For 10 crystals that contain antimony, the heat capacity at 300 K and mean nearest-neighbour distance were calculated with PET-OMAD-S, using UPET. The results are given in the following table.

```
crystal      structure  isobaric heat capacity at 300 K (J/(K·mol of atoms))  mean nearest-neighbour distance (Å)
YSc3Pt4Sb4       P-43m                                                  24.1                                2.737
CaMgCdSb2         P3m1                                                  24.5                                2.921
LuYNi2Sb2        P-4m2                                                  24.3                                2.695
In4SbP3          I-42m                                                  23.2                                2.580
K2AuSb            Cmcm                                                  26.4                                3.087
NbVFe2Sb2        P-4m2                                                  23.1                                2.513
Al3GaSb4         I-42m                                                  23.1                                2.655
Mg4Ag3AuSb4      P-43m                                                  24.8                                2.777
CuPtSb2          P-3m1                                                  24.9                                2.672
Al3GaSb4            Pm                                                  23.1                                2.654
```

The data show that a larger mean nearest-neighbour distance is usually found alongside a higher heat capacity at 300 K. Against the tendency, In4SbP3 shows a higher heat capacity at 300 K than Al3GaSb4 (I-42m) (23.2 J/(K·mol of atoms) against 23.1 J/(K·mol of atoms)) together with a smaller mean nearest-neighbour distance (2.580 Å against 2.655 Å). Of all entries, K2AuSb has the largest mean nearest-neighbour distance (3.087 Å) and NbVFe2Sb2 the smallest (2.513 Å).